# Calculated densities of states near the Fermi level for crystals that contain palladium

For 9 crystals that contain palladium, the table gives the densities of states near the Fermi level as calculated with PBE in CP2K. Before these calculations, the structures had been relaxed with another method, PBEsol. The mean atomic mass follows from the chemical formula alone and did not need any calculation.

\begin{tabular}{lrrr}
\hline
crystal & structure & mean atomic mass (u) & DOS within 0.2 eV of the Fermi level (states/eV per atom) \\
\hline
PdBi & NiAs type & 157.7 & 0.467 \\
CuAuPdSn & Pmm2 & 121.4 & 0.385 \\
Y2InPdSn4 & P4/mmm & 109.2 & 0.475 \\
LaPd2Ge2 & I4/mmm & 99.4 & 0.523 \\
Pd2Si & P-62m & 80.3 & 0.237 \\
Pd2SiGe & P2\_1 & 78.4 & 0.291 \\
Ni2PdIrSi4 & Pm & 66.0 & 0.282 \\
Sc2Al3Pd3 & P-4m2 & 61.3 & 0.732 \\
NiPdSi2 & P2\_1 & 55.3 & 0.299 \\
\hline
\end{tabular}

Sorting by density of states near the Fermi level does not bring the mean atomic mass into any recognisable order for this set. The 4 crystals that contain silicon have a mean density of states near the Fermi level of 0.277 states/eV per atom. For the others, the mean is 0.516 states/eV per atom.